For 9 crystals of space group P-3m1 we have calculated the formation energy, minimum optical phonon frequency and elastic constant C33 with MACE-MPA-0, using MACE, and the results are collected in the following table.

| crystal | formation energy (eV/atom) | min. optical phonon at Γ (cm⁻¹) | C33 (GPa) |
|---|---|---|---|
| Hf5TiC2N4 | −1.534 | 67.7 | 443.56 |
| YSc5N6 | −1.895 | 100.2 | 408.06 |
| SnSiO4 | −2.008 | −234.0 | 208.44 |
| Zr2CN4 | −1.071 | 117.1 | 187.11 |
| Ti4In2SiO | −0.787 | 56.5 | 185.09 |
| GaInBi2O6 | −1.241 | −241.8 | 178.87 |
| Ba2MnSiS6 | −1.170 | 38.5 | 92.87 |
| LiAgB2C2 | −0.008 | −79.0 | 64.62 |
| Ag2Au3Pt4Sn3 | −0.173 | 13.1 | 64.36 |

The elastic constant C33 is highest for Hf5TiC2N4, where it reaches 443.56 GPa, and lowest for Ag2Au3Pt4Sn3, where it comes to 64.36 GPa. The table suggests that the elastic constant C33 generally runs against the formation energy: crystals whose formation energy is higher mostly have an elastic constant C33 that is lower. Looking closely, Hf5TiC2N4 and SnSiO4 do not fit the pattern. The formation energy is −1.534 eV/atom for Hf5TiC2N4 and −2.008 eV/atom for SnSiO4, while the elastic constant C33 is 443.56 GPa for Hf5TiC2N4 and 208.44 GPa for SnSiO4, so the elastic constant C33 of Hf5TiC2N4 is higher. Splitting the table into the 3 crystals that contain nitrogen and those that do not, we find mean values of the elastic constant C33 of 346.24 GPa and 132.38 GPa respectively. In the table of phonon frequencies, a negative entry should be read as an imaginary frequency, and an imaginary frequency tells us that the structure is not stable in this form. Calculations of this kind do not tell us whether all of these crystals can actually be made, and some of them exist only on paper.